## Calculated values of elastic constant C33 and elastic constant C44 across crystals of space group P3m1

For 16 crystals of space group P3m1, we calculated the elastic constant C33 and elastic constant C44 with PBEsol, using the unnamed plane-wave code, and the results are collected in the table below. The mean atomic mass listed here is fixed by the formula and is therefore not an outcome of the calculations.

```json
[
  {"crystal": "WMo7N8", "mean atomic mass (u)": 60.47, "C33 (GPa)": 774.0, "C44 (GPa)": 290.83},
  {"crystal": "B2PN", "mean atomic mass (u)": 16.65, "C33 (GPa)": 664.4, "C44 (GPa)": 167.20},
  {"crystal": "WMoGeC", "mean atomic mass (u)": 91.11, "C33 (GPa)": 520.8, "C44 (GPa)": 214.12},
  {"crystal": "NbWC", "mean atomic mass (u)": 96.25, "C33 (GPa)": 510.4, "C44 (GPa)": 139.83},
  {"crystal": "Al5GaN6", "mean atomic mass (u)": 24.06, "C33 (GPa)": 362.7, "C44 (GPa)": 105.93},
  {"crystal": "Al6CoNiCu2", "mean atomic mass (u)": 40.66, "C33 (GPa)": 296.0, "C44 (GPa)": 86.35},
  {"crystal": "HfTi3Al2C2", "mean atomic mass (u)": 50.01, "C33 (GPa)": 272.9, "C44 (GPa)": 112.23},
  {"crystal": "Ti2Al9Ni2Cu2", "mean atomic mass (u)": 38.87, "C33 (GPa)": 218.9, "C44 (GPa)": 65.48},
  {"crystal": "MgZn5O6", "mean atomic mass (u)": 37.27, "C33 (GPa)": 202.1, "C44 (GPa)": 37.80},
  {"crystal": "Al2CuAg", "mean atomic mass (u)": 56.34, "C33 (GPa)": 199.0, "C44 (GPa)": 32.90},
  {"crystal": "GaAuPdSn", "mean atomic mass (u)": 122.96, "C33 (GPa)": 134.5, "C44 (GPa)": 52.87},
  {"crystal": "GaAlSb2", "mean atomic mass (u)": 85.06, "C33 (GPa)": 112.1, "C44 (GPa)": 22.99},
  {"crystal": "GaIn5SbAs5", "mean atomic mass (u)": 95.02, "C33 (GPa)": 110.2, "C44 (GPa)": 20.99},
  {"crystal": "Al3GaIn2Sb6", "mean atomic mass (u)": 92.57, "C33 (GPa)": 100.5, "C44 (GPa)": 20.45},
  {"crystal": "ZnHgTeSe", "mean atomic mass (u)": 118.14, "C33 (GPa)": 93.9, "C44 (GPa)": 15.15},
  {"crystal": "NaSbTe2", "mean atomic mass (u)": 99.99, "C33 (GPa)": 23.7, "C44 (GPa)": 3.26}
]
```

The highest elastic constant C33 in the table belongs to WMo7N8 (774.0 GPa), and the lowest belongs to NaSbTe2 (23.7 GPa). As a rule, though not without exceptions, a higher elastic constant C44 goes along with a higher elastic constant C33 in this set. The trend does not hold for WMoGeC and B2PN. Although the elastic constant C44 of WMoGeC, 214.12 GPa, is higher than that of B2PN, 167.20 GPa, its elastic constant C33 is lower, at 520.8 GPa against 664.4 GPa. The mean elastic constant C33 is 601.7 GPa among the 3 crystals that contain tungsten and 214.7 GPa among the rest.